The table below holds 13 films that contain lead. Its columns give the work function and density of states near the Fermi level. The values come from calculations with r2SCAN in VASP.

| crystal | crystal structure | film | work function (eV) | DOS within 0.2 eV of the Fermi level (states/eV per atom) |
|---|---|---|---|---|
| Ti3Pb(0001) | P6_3/mmc | 7.1 Å | 4.183 | 1.69 |
| RhPb(10-10) | P6/mmm | 6.5 Å | 4.039 | 0.76 |
| ThPb(11-20) | R-3m | 8.7 Å | 3.165 | 0.71 |
| RhPb2(101) | I4/mcm | 8.8 Å | 4.045 | 0.54 |
| BaPb3(0001) | R-3m | 22.9 Å | 3.018 | 0.45 |
| Lu2Pd2Pb(100) | P4/mbm | 11.5 Å | 3.226 | 0.44 |
| LiPb(110) | – | 10 Å, Pb at the surface | 4.140 | 0.43 |
| Pd3Sn10Pb2(110) | – | 8 Å, Pb at the surface | 3.953 | 0.42 |
| SiSn2Pb(010) | P2_1/m | 6.7 Å | 4.624 | 0.38 |
| Mg2Pb(10-10) | CdI2 type | 11.7 Å | 3.620 | 0.36 |
| GePb3C2(11-20) | P3m1 | 7.8 Å | 4.200 | 0.35 |
| GePb2C(11-20) | R3m | 6.1 Å | 3.250 | 0.32 |
| CaCdPb(10-10) | P-62m | 20.0 Å | 3.177 | 0.25 |

The density of states near the Fermi level does not follow the work function in any clear way. Neither rises nor falls with the other. Ti3Pb(0001) and LiPb(110) have nearly the same work function: 4.183 eV and 4.140 eV. Their density of states near the Fermi level differs clearly: 1.69 states/eV per atom against 0.43 states/eV per atom. The highest density of states near the Fermi level in the table is that of Ti3Pb(0001). The lowest is that of CaCdPb(10-10).